Crystals that contain sulfur: density, volume per atom and formation energy

For 11 crystals that contain sulfur, the density, volume per atom and formation energy given here were computed with PBE+D3(BJ), using the unnamed plane-wave code.

```
crystal            density (g/cm³)  volume per atom (Å³)  formation energy (eV/atom)
TiPS3 (R-3)                    3.2                  18.1                       -0.83
TiNbS4 (P-6m2)                 4.0                  18.5                       -1.23
NbSnSe2S2 (P-6m2)              5.6                  21.4                       -0.55
In4Te3S3 (P2/m)                5.9                  26.3                       -0.39
Mo2TeS3 (Pmn2_1)               6.0                  19.0                       -0.81
TaNbWS6 (Cm)                   6.6                  18.1                       -1.11
Mo2Se3S (P-3m1)                6.7                  19.1                       -0.76
Ta2WMoS8 (Cm)                  6.9                  18.1                       -1.08
HfPtS4 (P2/m)                  7.0                  19.8                       -0.99
Ta2W3Se5S5 (Cm)                8.5                  19.1                       -0.86
NbW3Te4S4 (R3m)                8.5                  20.8                       -0.55
```

- Plotted against each other, the volume per atom and the density of these crystals scatter without a clear trend.
- Density equals mean atomic mass over volume per atom. If the mass is given in u and the volume in Å³, a factor of 1.6605 converts the ratio to g/cm³.
- Separating out the 4 crystals that contain tungsten gives a mean density of 7.6 g/cm³ for that group and 5.5 g/cm³ for the remainder.
- The crystals Mo2TeS3 and Ta2W3Se5S5 have nearly the same volume per atom, 19.0 Å³ and 19.1 Å³, but their density differs clearly, at 6.0 g/cm³ and 8.5 g/cm³.